## Crystals of space group P-3m1: net spin moment per atom and density of states near the Fermi level

Calculations with LDA in VASP give the net spin moment per atom and density of states near the Fermi level of the 7 crystals of space group P-3m1 shown in the table. Structural relaxation was carried out separately, with PBEsol, prior to these calculations.

<table>
<tr><th>crystal</th><th>net moment per atom (μB)</th><th>DOS within 0.2 eV of the Fermi level (states/eV per atom)</th></tr>
<tr><td>Mn3Fe2Pt</td><td>1.805</td><td>0.99</td></tr>
<tr><td>MnFeTe2</td><td>1.140</td><td>0.73</td></tr>
<tr><td>SrMn2As2</td><td>0.845</td><td>0.78</td></tr>
<tr><td>MnPdTe2</td><td>0.837</td><td>0.66</td></tr>
<tr><td>CrPtTe2</td><td>0.736</td><td>0.67</td></tr>
<tr><td>Na2CuO2</td><td>0.200</td><td>0.47</td></tr>
<tr><td>Ba2VSiS6</td><td>0.097</td><td>0.40</td></tr>
</table>

At one end of the net spin moment per atom range stands Mn3Fe2Pt with 1.805 μB. At the other end stands Ba2VSiS6 with 0.097 μB. As a rule, though not without exception, a crystal with a larger net spin moment per atom also has a higher density of states near the Fermi level.

An exception: MnFeTe2 has a larger net spin moment per atom than SrMn2As2 (1.140 μB and 0.845 μB), but the density of states near the Fermi level of MnFeTe2, 0.73 states/eV per atom, is lower than that of SrMn2As2, 0.78 states/eV per atom. The mean net spin moment per atom is 1.157 μB over the 4 crystals that contain manganese and 0.344 μB over the rest.